# Results for crystals that contain nickel: maximum atomic spin moments

Listed below are the maximum atomic spin moments of 17 crystals that contain nickel. The numbers come from calculations with RPBE as the method and GPAW as the code. Structural relaxation was not part of these runs. It had been done before, with PBEsol. Unlike the other columns, the mean atomic mass needs no calculation. It is fixed by the chemical formula.

| crystal | max. spin moment of an atom (μB) | mean atomic mass (u) |
|---|---|---|
| NiAg (R-3m) | 0.288 | 83.28 |
| Co5Ni3SiGe3 (P3m1) | 0.445 | 59.73 |
| CaCoNiAs2 (I-4m2) | 0.721 | 61.51 |
| NaNiO2 (R-3m) | 0.786 | 28.42 |
| NiPd (P4mm) | 0.840 | 82.56 |
| Al5Ni2IrRu (Pmm2) | 0.882 | 60.62 |
| NiPt2 (fluorite) | 0.889 | 149.62 |
| Al5CoNi2Ru (Pmm2) | 1.078 | 45.81 |
| TlFeNiS2 (I-4m2) | 1.698 | 76.61 |
| CoNiPdPt (Pmmm) | 1.923 | 104.78 |
| Mn2CoNiSi2 (P-6m2) | 2.092 | 47.28 |
| MnNiSi (P6_3/mmc) | 2.284 | 47.24 |
| FeNi (R-3m) | 2.426 | 57.27 |
| FeNi (P4/mmm) | 2.594 | 57.27 |
| FeCoNiPd (Pmmm) | 2.872 | 69.97 |
| MnCoNiPd (Pmm2) | 3.303 | 69.75 |
| MnNiPdPt (Pmmm) | 3.485 | 103.78 |

The maximum atomic spin moment spans from 0.288 μB for NiAg to 3.485 μB for MnNiPdPt. In these data the maximum atomic spin moment does not follow the mean atomic mass in any evident way. CoNiPdPt and MnNiPdPt have nearly the same mean atomic mass, 104.78 u and 103.78 u, but clearly different maximum atomic spin moment: 1.923 μB against 3.485 μB.